# A table of distance to the site's neighbours and change in volume per atom for point defects in crystals that contain nitrogen

Using MACE with MACE-MPA-0, we obtained the distance to the site's neighbours and change in volume per atom of 18 point defects in crystals that contain nitrogen, listed below.

```
crystal     crystal structure                                        defect  mean distance to neighbours (Å)  change in volume (%)
Sr2CN2Cl2                C2/m                                         25% S                             1.63                 6.694
GaAl3N4                    Pm                    Si-doped, cell of 32 atoms                             1.79                -0.377
Zr2N2O                   Immm  25% V, +3% biaxial strain in the (100) plane                             2.02                -6.033
AlN                  wurtzite                                      5.56% Zn                             2.03                 0.398
GaN               zinc blende                    Ni-doped, cell of 32 atoms                             2.04                 0.514
Li4HN                  I4_1/a                     O-doped, cell of 60 atoms                             2.08                -0.482
TiWN2                   P-6m2                    Mn-doped, cell of 36 atoms                             2.10                -0.971
AlIn5N6                    R3                                       8.33% O                             2.21                 0.276
ZrTiNbN3                 I4mm                     V-doped, cell of 30 atoms                             2.22                 0.007
Nb2N                    P-31m                                       11.1% B                             2.24                 0.867
TaNbN2                 Cmc2_1                    Mo-doped, cell of 32 atoms                             2.24                -0.415
NbCrW2N4                 P3m1                                       4.17% S                             2.30                 1.500
Ti2CN                    R-3m                                       14.3% P                             2.31                 3.691
Zr2CN                  P4/mmm                                      8.33% Hf                             2.35                -0.450
ScV2BrN2                P-6m2                    Se-doped, cell of 24 atoms                             2.37                -2.627
Hf2Ti3C2N3             I4/mmm                                         10% P                             2.39                 1.748
AlIn3P2N2                Cmm2                                      16.7% Hg                             2.42                 0.075
Zr2TiN3                 P-3m1                                       16.7% F                             2.55                16.129
```

In this set, the change in volume per atom spans -6.033 % (Zr2N2O with 25% V) to 16.129 % (Zr2TiN3 with 16.7% F). Here the change in volume per atom and the distance to the site's neighbours appear largely unrelated. The mean change in volume per atom comes to 4.121 % across the 5 crystals that contain titanium, and to -0.005 % across the others.